Crystals of space group Pmm2 that contain carbon, with mean nearest-neighbour distance, density and formation energy

This table holds calculated mean nearest-neighbour distance, density and formation energy for 7 crystals of space group Pmm2 that contain carbon. The method is PET-MAD-S 1.6, and the program is UPET 0.3.1.

| crystal | mean nearest-neighbour distance (Å) | density (g/cm³) | formation energy (eV/atom) |
|---|---|---|---|
| VSnPbC | 2.2358 | 6.997 | 0.576 |
| MgGeCS | 2.1035 | 3.487 | -0.157 |
| SiPb2C | 2.2300 | 7.747 | 0.436 |
| Si3SnC4 | 1.9204 | 4.474 | 0.008 |
| Si3GeC4 | 1.8965 | 3.962 | -0.168 |
| MgInB2C2 | 1.9114 | 4.412 | 0.312 |
| Si3PbC4 | 1.9307 | 5.842 | 0.245 |

Crystals with a higher density mostly have a higher formation energy too. VSnPbC and SiPb2C are one counterexample. The density of SiPb2C (7.747 g/cm³) is higher than that of VSnPbC (6.997 g/cm³), but the formation energy of SiPb2C (0.436 eV/atom) is lower than that of VSnPbC (0.576 eV/atom). The 3 crystals that contain lead have a mean density of 6.862 g/cm³. The others average 4.084 g/cm³. Swapping one element for the next one down its group raises the density each time: Si3GeC4 3.962 g/cm³, Si3SnC4 4.474 g/cm³, Si3PbC4 5.842 g/cm³.